## Elastic constant C44, elastic constant C11, elastic constant C12 and volume per atom in crystals of space group P-6m2 from calculations

For 14 crystals of space group P-6m2, the elastic constant C44, elastic constant C11, elastic constant C12 and volume per atom were calculated with PBE. The calculations were done in GPAW 26.7.0. The table shows the results.

<table>
<tr><th>crystal</th><th>C44 (GPa)</th><th>C11 (GPa)</th><th>C12 (GPa)</th><th>volume per atom (Å³)</th></tr>
<tr><td>Cs3IBr2</td><td>5.1</td><td>13</td><td>7.2</td><td>53.62</td></tr>
<tr><td>Ba3Te2Se</td><td>17.0</td><td>47</td><td>20.3</td><td>41.93</td></tr>
<tr><td>Sr2TlAsI2</td><td>11.9</td><td>38</td><td>17.1</td><td>39.03</td></tr>
<tr><td>Ca3Te2Se</td><td>20.9</td><td>67</td><td>24.8</td><td>30.93</td></tr>
<tr><td>BaAlGa</td><td>22.3</td><td>78</td><td>27.3</td><td>30.51</td></tr>
<tr><td>MgPb3</td><td>4.9</td><td>55</td><td>32.6</td><td>29.51</td></tr>
<tr><td>Mg2TeSe</td><td>17.6</td><td>87</td><td>39.8</td><td>23.80</td></tr>
<tr><td>MgCd3</td><td>9.2</td><td>51</td><td>34.9</td><td>22.19</td></tr>
<tr><td>Ta2AsP</td><td>188.6</td><td>269</td><td>108.2</td><td>16.77</td></tr>
<tr><td>TaNbPC</td><td>61.7</td><td>229</td><td>208.2</td><td>16.52</td></tr>
<tr><td>Ni2SbAs</td><td>41.3</td><td>175</td><td>102.0</td><td>16.07</td></tr>
<tr><td>TiNbAlC</td><td>125.5</td><td>316</td><td>87.9</td><td>14.24</td></tr>
<tr><td>Al2CuAgO4</td><td>26.0</td><td>281</td><td>77.5</td><td>10.89</td></tr>
<tr><td>TaW2N3</td><td>130.2</td><td>633</td><td>175.3</td><td>10.52</td></tr>
</table>

The highest elastic constant C44 in the table belongs to Ta2AsP (188.6 GPa). The lowest elastic constant C44 belongs to MgPb3 (4.9 GPa). Most crystals with a higher elastic constant C11 also show a higher elastic constant C44. This does not have to hold for every pair. The trend does not hold for MgPb3 and Sr2TlAsI2. MgPb3 has an elastic constant C11 of 55 GPa, while Sr2TlAsI2 has 38 GPa. However, MgPb3 has an elastic constant C44 of 4.9 GPa, which is lower than the 11.9 GPa of Sr2TlAsI2.

Densities from PBE are usually slightly too low. This is because its volumes are slightly larger than measured.